# Longitudinal speed of sound, lattice parameter b and Poisson's ratio of crystals of space group P2/m that contain selenium

We calculated the longitudinal speed of sound, lattice parameter b and Poisson's ratio of 6 crystals of space group P2/m that contain selenium with PET-MAD-S 1.6. The calculations were run in UPET. The results are in the table.

| crystal | longitudinal speed of sound (km/s) | b (Å) | Poisson's ratio |
|---|---|---|---|
| Ta2NbWSe8 | 4.037 | 3.453 | 0.1134 |
| Ge2Sn4Te3Se3 | 3.655 | 4.291 | 0.2540 |
| MgAlSe2I | 3.860 | 3.710 | 0.2552 |
| Pb6Te5Se | 2.907 | 4.595 | 0.2792 |
| Pb4TeSeS2 | 3.212 | 4.371 | 0.2914 |
| Pb2SeS | 3.311 | 4.299 | 0.2928 |

Pb6Te5Se has the largest lattice parameter b in the table, at 4.595 Å. Ta2NbWSe8 has the smallest lattice parameter b, at 3.453 Å. If we sort the crystals by longitudinal speed of sound, we get the exact reverse of the order by lattice parameter b. There is no exception. The mean lattice parameter b is 4.422 Å for the 3 crystals that contain lead. It is 3.818 Å for the other crystals.